**Table of minimum direct gap, effective electron mass and effective hole mass for crystals of space group C2/m that contain oxygen**

Calculations with PBE in SIESTA 5.4.2 gave the minimum direct gap, effective electron mass and effective hole mass shown here. The table contains 11 crystals of space group C2/m that contain oxygen. The structures used here come from an earlier relaxation with PBEsol.

| crystal | minimum direct gap (eV) | electron mass (mₑ) | hole mass (mₑ) |
|---|---|---|---|
| MgSiO3 | 4.86 | 0.43 | 2.574 |
| Mg4ZnO5 | 3.96 | 0.32 | 1.226 |
| Si3GeO8 | 3.74 | 0.48 | 1.248 |
| HfSi3O8 | 3.40 | 0.86 | 1.520 |
| Si3SnO8 | 3.21 | 0.38 | 1.341 |
| Si3CO8 | 3.04 | 0.71 | 1.443 |
| LaTaPb2O6 | 1.96 | 0.36 | 0.838 |
| SiGe3O8 | 1.95 | 0.28 | 1.285 |
| Hg6Si2O7 | 1.79 | 0.47 | 0.674 |
| Al4CdSnO8 | 1.34 | 0.79 | 1.383 |
| SiSn3O8 | 1.21 | 0.22 | 1.539 |

The largest minimum direct gap in the table belongs to MgSiO3, at 4.86 eV. The smallest belongs to SiSn3O8, at 1.21 eV. No clear link between the minimum direct gap and the effective electron mass appears in these data. For the 3 crystals that contain tin, the minimum direct gap averages 1.92 eV. For all others it averages 3.09 eV.